## Minimum direct gap, mean nearest-neighbour distance and effective hole mass of crystals that contain mercury

The rows hold 9 crystals that contain mercury. Their minimum direct gap, mean nearest-neighbour distance and effective hole mass are calculated values, obtained with rev-vdW-DF2 in VASP. The mean atomic mass was not computed. It is read off the chemical formula.

```
crystal            minimum direct gap (eV)  mean atomic mass (u)  mean nearest-neighbour distance (Å)  hole mass (mₑ)
HgTe (P3_221)                         0.59                164.09                                 2.76            0.77
HgSbI2N (Amm2)                        1.42                118.03                                 2.40            0.95
HgPbS2 (P3m1)                         0.81                117.98                                 2.64            0.68
Hg2WO4 (C2/c)                         1.77                 92.72                                 1.95            0.58
ZnHgS2 (P-3m1)                        0.45                 82.52                                 2.44            0.17
Hg3SO6 (P3_121)                       0.81                 72.98                                 1.81            1.63
MgHgO2 (R-3m)                         2.28                 64.22                                 2.04            1.35
HgWSeO6 (P-42_1m)                     2.30                 62.16                                 1.84            1.69
HgWSO6 (P-42_1m)                      1.80                 56.94                                 1.77            3.17
```

At the top for effective hole mass stands HgWSO6, with 3.17 mₑ. At the bottom stands ZnHgS2, with 0.17 mₑ. Where the effective hole mass is larger, the mean nearest-neighbour distance is mostly smaller. Compare HgTe with Hg2WO4. The effective hole mass is 0.77 mₑ for HgTe and 0.58 mₑ for Hg2WO4. The mean nearest-neighbour distance is 2.76 Å and 1.95 Å. So HgTe has the larger effective hole mass and yet the larger mean nearest-neighbour distance. Of the crystals, 5 contain oxygen. Their mean effective hole mass is 1.68 mₑ, against 0.64 mₑ for the others.